### Summary of surface energy, electron affinity and minimum direct gap for films with (11-20) faces

Listed here are 8 films with (11-20) faces with their surface energy, electron affinity and minimum direct gap, all calculated at the r2SCAN level using VASP 6.6.1.

```
crystal           crystal structure    film  surface energy (J/m²)  electron affinity (eV)  minimum direct gap (eV)
LaAlO3(11-20)                  R-3c   5.4 Å                   1.36                     1.8                    4.259
ScAlO3(11-20)                   R-3   7.5 Å                   1.69                     2.6                    3.908
Ga4SbAsP2(11-20)                R3m   4.1 Å                   0.52                     3.6                    2.062
Al2GaAs3(11-20)                P3m1   4.0 Å                   0.65                     3.6                    2.322
MgCdS2(11-20)                  P3m1  12.2 Å                   0.52                     3.7                    2.807
Zn2HgTe3(11-20)                P3m1   8.8 Å                   0.22                     3.8                    1.604
MgHg2Te2S(11-20)               P3m1   8.9 Å                   0.18                     4.2                    1.411
MgZn2N2(11-20)                P-3m1   8.3 Å                   1.86                     4.4                    0.394
```

At the top end, MgZn2N2(11-20) reaches an electron affinity of 4.4 eV, and at the bottom end LaAlO3(11-20) has 1.8 eV. On the whole, the electron affinity is smaller where the minimum direct gap is larger. One exception is MgCdS2(11-20), whose minimum direct gap of 2.807 eV is larger than the 2.062 eV of Ga4SbAsP2(11-20), whilst its electron affinity, 3.7 eV, is larger than 3.6 eV. The 3 crystals that contain aluminium have a mean electron affinity of 2.7 eV, against 3.9 eV for the rest.